Table of density, band gap and mean nearest-neighbour distance: crystals of space group Cm that contain selenium

For 12 crystals of space group Cm that contain selenium, the table shows density, band gap and mean nearest-neighbour distance. These are results of r2SCAN calculations run in VASP. Mean atomic mass is not a calculated result. It follows from the formula.

```
crystal,density (g/cm³),band gap (eV),mean atomic mass (u),mean nearest-neighbour distance (Å)
Pb6Te3Se2S,7.952,0.89,151.33,3.09
Ba4Y2ScInSe10,5.176,1.89,93.15,2.83
Ba4Y2ScGaSe10,5.080,1.47,90.64,2.78
In4CdSb4Se,5.536,0.00,113.77,2.78
Ba4Y2ScAlSe10,4.947,1.94,88.27,2.77
Mg5Te3Se2,3.609,2.83,66.23,2.66
Zn2Cd2TeSe3,5.512,0.83,90.01,2.55
ZnIn2TeSe3,5.333,1.10,94.22,2.54
Ti5Se3S,5.277,0.00,56.48,2.54
AlGa2Cd3As3Se3,5.242,0.96,80.44,2.50
ZnCd4SeS4,4.833,1.42,72.22,2.48
K2Na2H4SeS3,1.999,3.52,25.28,1.87
```

On the whole, the band gap is smaller where the density is higher. Pb6Te3Se2S and Ti5Se3S are an exception. The density of Pb6Te3Se2S, 7.952 g/cm³, exceeds that of Ti5Se3S, 5.277 g/cm³, yet the band gap of Pb6Te3Se2S is larger: 0.89 eV against 0.00 eV. Taking the 4 crystals that contain cadmium, the band gap averages 0.80 eV, against 1.71 eV for the remainder.